Listed are 12 crystals that contain sulfur together with their formation energy, mean nearest-neighbour distance and density. The values were calculated in SevenNet with SevenNet-0.

\begin{tabular}{lrrrr}
\hline
crystal & structure & formation energy (eV/atom) & mean nearest-neighbour distance (Å) & density (g/cm³) \\
\hline
HgSbS2 & R-3m & -0.05 & 2.82 & 6.89 \\
Cd7Te4Se2S & Cm & -0.54 & 2.71 & 5.36 \\
GaIn2BiS6 & R3 & -0.44 & 2.54 & 5.07 \\
GaMo4S8 & F-43m & -0.82 & 2.34 & 4.97 \\
NiCu2S3 & P-6m2 & -0.19 & 2.20 & 4.67 \\
Cu2ZnSnS4 & I-4 & -0.47 & 2.34 & 4.48 \\
MgZn3S4 & Pm-3m & -0.73 & 2.57 & 4.25 \\
AlInS3 & R-3 & -0.76 & 2.45 & 3.93 \\
Mg6SeSO4 & P-3m1 & -2.01 & 2.28 & 3.52 \\
Be4CdS5 & I-4m2 & -0.93 & 2.17 & 3.13 \\
Mg4Se3S & Pm & -1.29 & 2.54 & 2.92 \\
CaSO4 & Cmcm & -2.24 & 1.64 & 2.85 \\
\hline
\end{tabular}

The highest density in the table belongs to HgSbS2 (6.89 g/cm³), the lowest to CaSO4 (2.85 g/cm³). The density and the formation energy tend to increase together: where the density is higher, the formation energy is mostly higher too. Cd7Te4Se2S and NiCu2S3 illustrate that the relation is not strict: Cd7Te4Se2S has the higher density of the two (5.36 g/cm³ against 4.67 g/cm³), yet the lower formation energy (-0.54 eV/atom against -0.19 eV/atom). Of the crystals listed, 3 contain magnesium. Their density averages 3.56 g/cm³, while the remaining crystals average 4.59 g/cm³.